**Crystals of two elements: effective electron mass, minimum direct gap and effective hole mass**

Below, 9 crystals of two elements with their effective electron mass, minimum direct gap and effective hole mass, each value calculated at the LDA level in FLEUR MaX-R8.1. Before these calculations, all crystal structures were relaxed with r2SCAN+rVV10.

\begin{tabular}{lrrrr}
\hline
crystal & structure & electron mass (mₑ) & minimum direct gap (eV) & hole mass (mₑ) \\
\hline
PtS2 & P6\_3mc & 0.287 & 1.0 & 2.86 \\
CsF & rock salt & 0.393 & 5.5 & 1.75 \\
MoTe2 & P6\_3/mmc & 0.513 & 1.0 & 1.48 \\
MoSe2 & P6\_3/mmc & 0.576 & 1.4 & 0.97 \\
BN & R3m & 0.499 & 4.6 & 0.89 \\
ZrS2 & P6\_3mc & 0.674 & 1.4 & 0.77 \\
MoS2 & P6\_3/mmc & 0.619 & 1.6 & 0.76 \\
TlF & rock salt & 0.257 & 1.8 & 0.43 \\
InF & rock salt & 0.153 & 0.7 & 0.20 \\
\hline
\end{tabular}

Sorted by effective electron mass, the minimum direct gap values are scattered without a clear pattern.